For 6 films with (110) faces, the band gap, ionisation energy and electron affinity were calculated with PBE+D3 using GPAW, and the results are collected below. Before these calculations, all structures had been relaxed with r2SCAN.

\begin{tabular}{lrrrrr}
\hline
crystal & crystal structure & film & band gap (eV) & ionisation energy (eV) & electron affinity (eV) \\
\hline
InAs(110) & zinc blende & 6.4 Å & 0.5 & 4.82 & 4.296 \\
MgSnAs2(110) & I-42d & 8.6 Å & 0.9 & 5.14 & 4.248 \\
SiO2(110) & rutile & 8.9 Å & 3.6 & 7.58 & 4.005 \\
SiGeO4(110) & C222\_1 & 14.9 Å & 4.3 & 8.18 & 3.872 \\
AgGaS2(110) & I-42d & 4.1 Å & 2.6 & 6.27 & 3.666 \\
AlN(110) & zinc blende & 6.2 Å & 2.5 & 5.68 & 3.148 \\
\hline
\end{tabular}

In this table, the ionisation energy follows the band gap step by step: both give the same order of crystals throughout. The ionisation energy ranges from 4.82 eV for InAs(110) up to 8.18 eV for SiGeO4(110).